We calculated the band gaps of 17 crystals that contain oxygen with LDA in SIESTA and give the results in the table. These values rest on structures relaxed earlier with r2SCAN+rVV10. The mean atomic mass is read off the formula, so it does not depend on the calculations.

| crystal | structure | mean atomic mass (u) | band gap (eV) |
|---|---|---|---|
| BiFeO3 | P4mm | 62.6 | 0.31 |
| AgPbBrO | P4/nmm | 102.7 | 0.20 |
| ScFeO3 | P4mm | 29.8 | 0.49 |
| MgH2O2 | P-3m1 | 11.7 | 4.34 |
| HfSnO3 | R-3 | 69.0 | 2.15 |
| CaZnSn2O4 | P4mm | 50.9 | 1.49 |
| TiGeO3 | R-3 | 33.7 | 1.02 |
| ZnCdSn2O4 | P4mm | 59.9 | 0.95 |
| WMoO6 | Pmn2_1 | 47.0 | 1.23 |
| Hg2MoO4 | C2/c | 80.2 | 1.61 |
| NiH12N6O4 | C2/m | 9.5 | 0.71 |
| H2C6S2I2O | P-1 | 31.4 | 0.00 |
| CuO | Cmce | 39.8 | 0.00 |
| GePb5O8 | P-1 | 88.3 | 2.16 |
| SnPb5O8 | P-1 | 91.6 | 2.34 |
| ZnCuSn2O4 | P4mm | 53.8 | 0.00 |
| MgZnSn2O4 | P4mm | 48.9 | 1.27 |

The mean atomic masses do not follow the band gaps in any clear way in these data.

Whether every crystal listed here can actually be made is not something these calculations tell us. Some are known only on paper.